## Mean nearest-neighbour distance and band gap of crystals of three elements: calculated values

In the table, calculated values of the mean nearest-neighbour distance and band gap are given for 9 crystals of three elements. The calculations were performed with the unnamed plane-wave code at the r2SCAN+D3(BJ) level.

```
crystal          mean nearest-neighbour distance (Å)  band gap (eV)
LiHO (P4/nmm)                                   1.29          5.039
Si3Ge3N8 (P-6)                                  1.76          3.871
GaInO3 (R-3c)                                   1.99          2.200
Na3V6N11 (P4bm)                                 1.90          1.035
HfSn3S8 (P-3m1)                                 2.56          1.018
TaWSe4 (P-6m2)                                  2.56          0.000
ZrMoN2 (P-3m1)                                  2.22          0.000
NbAl4Mo (P2)                                    2.63          0.000
TiMoS4 (P-6m2)                                  2.41          0.000
```

A larger mean nearest-neighbour distance is, in most cases, accompanied by a smaller band gap. Not every pair fits. For HfSn3S8 the mean nearest-neighbour distance is 2.56 Å and the band gap is 1.018 eV. For ZrMoN2 they are 2.22 Å and 0.000 eV. The band gap of HfSn3S8 is larger, although its mean nearest-neighbour distance is larger. Averaged over the 3 crystals that contain molybdenum, the band gap is 0.000 eV. For the remaining crystals, the average is 2.194 eV.